## Values of mean nearest-neighbour distance, density and formation energy across crystals of space group P2/m

The table below holds the mean nearest-neighbour distance, density and formation energy of 15 crystals of space group P2/m, obtained from PBE+D3(BJ) calculations performed in VASP 6.6.1. The column of mean atomic mass is derived from the formula alone.

| crystal | mean nearest-neighbour distance (Å) | mean atomic mass (u) | density (g/cm³) | formation energy (eV/atom) |
|---|---|---|---|---|
| ZrHf2TiS8 | 2.494 | 62.71 | 5.020 | -1.5993 |
| ZrHfNb2S8 | 2.486 | 59.33 | 4.997 | -1.3691 |
| MgPb3I8 | 3.102 | 138.43 | 5.772 | -1.0320 |
| ZrSnS4 | 2.556 | 56.36 | 4.197 | -1.0274 |
| MnPbI2Cl2 | 2.744 | 97.81 | 5.154 | -1.0024 |
| AgSbH4O4 | 1.259 | 29.77 | 4.561 | -0.8069 |
| VBiS4 | 2.418 | 64.69 | 5.318 | -0.5339 |
| HfVTe4 | 2.756 | 123.31 | 7.828 | -0.5307 |
| Ga4TeSe3 | 2.483 | 80.43 | 5.152 | -0.4792 |
| PtSnSe2S2 | 2.478 | 89.31 | 6.864 | -0.4522 |
| HfSnTe4 | 2.888 | 134.60 | 7.312 | -0.4309 |
| Pt2Se3S | 2.468 | 109.86 | 9.489 | -0.3944 |
| Pt2TeSe3 | 2.555 | 125.78 | 9.990 | -0.3701 |
| TaAlTe4 | 2.761 | 119.72 | 7.342 | -0.2570 |
| Bi8Te5Se | 3.081 | 170.63 | 8.536 | -0.1879 |

With 3.102 Å, MgPb3I8 shows the largest mean nearest-neighbour distance. AgSbH4O4 shows the smallest, with 1.259 Å. A higher mean atomic mass mostly goes with a larger mean nearest-neighbour distance. Pt2Se3S departs from this trend: its mean atomic mass of 109.86 u exceeds the 56.36 u of ZrSnS4, yet its mean nearest-neighbour distance of 2.468 Å is smaller than the 2.556 Å of ZrSnS4.